Calculated Young's modulus, transverse speed of sound and Poisson's ratio for crystals of space group Cm that contain phosphorus

All 7 crystals of space group Cm that contain phosphorus in the table were calculated in the unnamed plane-wave code with PBE, and the Young's modulus, transverse speed of sound and Poisson's ratio given are the resulting values.

```
crystal,Young's modulus (GPa),transverse speed of sound (km/s),Poisson's ratio
Ca2Be4As3P,122,3.74,0.22
Ga2AsP,112,3.16,0.23
AlInP2,98,3.26,0.27
AlGaIn2AsP3,93,2.94,0.26
Al3InSb2P2,83,2.90,0.26
AlIn3Sb2P2,67,2.36,0.27
Al3In3Bi3AsP2,60,2.08,0.28
```

Broadly speaking, crystals whose Young's modulus is higher mostly have a higher transverse speed of sound too. One exception is Ga2AsP against AlInP2: Ga2AsP has the higher Young's modulus (112 GPa against 98 GPa), yet its transverse speed of sound is lower, at 3.16 km/s compared with 3.26 km/s.